# Crystals that contain tungsten: calculated mean nearest-neighbour distance and density

The following table contains calculated values of the mean nearest-neighbour distance and density for 11 crystals that contain tungsten. The calculations were performed in GPAW with r2SCAN. The mean atomic mass is included for reference. It is determined by the formula, not by the calculations.

\begin{tabular}{lrrrr}
\hline
crystal & structure & mean atomic mass (u) & mean nearest-neighbour distance (Å) & density (g/cm³) \\
\hline
TaW3Mo2 & Cm & 154.1 & 2.7436 & 15.8 \\
NbW2Mo2 & Cm & 130.5 & 2.7279 & 13.4 \\
WMo2 & I4/mmm & 125.2 & 2.7368 & 13.2 \\
WAs2 & C2/m & 111.2 & 2.5433 & 10.8 \\
WMoSb2P2 & Cm & 97.5 & 2.4848 & 8.9 \\
HfWMoC2 & R3m & 96.5 & 2.1514 & 12.6 \\
ZrWSn2Se8 & C2/m & 95.4 & 2.6137 & 6.0 \\
HfNbW2Si4 & Pmm2 & 93.9 & 2.5763 & 9.8 \\
CoW2B2 & Immm & 89.6 & 2.0932 & 14.6 \\
ZrWSn2Se4S4 & C2/m & 79.7 & 2.5374 & 5.2 \\
Ba2WMoO8 & I-4 & 56.9 & 1.9360 & 5.6 \\
\hline
\end{tabular}

- Of the crystals in the table, TaW3Mo2 has the highest density, at 15.8 g/cm³, and ZrWSn2Se4S4 has the lowest, at 5.2 g/cm³.
- The data indicate that density and mean atomic mass tend to increase together. A higher density is mostly accompanied by a higher mean atomic mass.
- The tendency is not followed by CoW2B2 and WAs2. Here CoW2B2 has the higher density, 14.6 g/cm³ compared with 10.8 g/cm³, while its mean atomic mass of 89.6 u is lower than the value of 111.2 u for WAs2.
- Heavier atoms would by themselves make WAs2 denser than CoW2B2. They occupy more space, however (17.0 Å³ per atom against 10.2 Å³), and this accounts for its lower density.